## Tabulated maximum atomic spin moment, formation energy, band gap on the k-point mesh and lattice parameter c of crystals of space group P4_2/mbc

Listed below are 10 crystals of space group P4_2/mbc together with their maximum atomic spin moment, formation energy, band gap on the k-point mesh and lattice parameter c. These values were obtained from PBE+U calculations in VASP. Zero stands for any gap under 0.1 eV.

| crystal | max. spin moment of an atom (μB) | formation energy (eV/atom) | gap on the k-point mesh (eV) | c (Å) |
|---|---|---|---|---|
| NiBi2O4 | 1.78 | −1.48 | 2.0 | 6.377 |
| CoBi2O4 | 2.71 | −1.49 | 1.6 | 6.472 |
| NiAs2O4 | 1.79 | −1.55 | 2.8 | 5.776 |
| NiSb2O4 | 1.79 | −1.63 | 2.3 | 6.058 |
| CoSb2O4 | 2.72 | −1.64 | 2.0 | 6.106 |
| CoP2O4 | 2.73 | −1.76 | 1.9 | 5.487 |
| MnSb2O4 | 4.61 | −1.85 | 1.8 | 6.143 |
| VPb2O4 | 1.05 | −1.92 | 1.5 | 6.199 |
| VGe2O4 | 1.08 | −1.96 | 0.7 | 5.884 |
| VSn2O4 | 1.09 | −2.01 | 0.8 | 6.078 |

As a rule, though not without exceptions, the crystals with the higher formation energy are also those with the larger band gap on the k-point mesh. The tendency is not followed by CoBi2O4 and CoSb2O4. Here CoBi2O4 has the higher formation energy, −1.49 eV/atom compared with −1.64 eV/atom, while its band gap on the k-point mesh of 1.6 eV is smaller than the value of 2.0 eV for CoSb2O4. The highest formation energy in the table belongs to NiBi2O4 (−1.48 eV/atom). The lowest belongs to VSn2O4 (−2.01 eV/atom). No monotonic trend in formation energy is seen down the group in the series NiAs2O4 −1.55 eV/atom, NiSb2O4 −1.63 eV/atom, NiBi2O4 −1.48 eV/atom.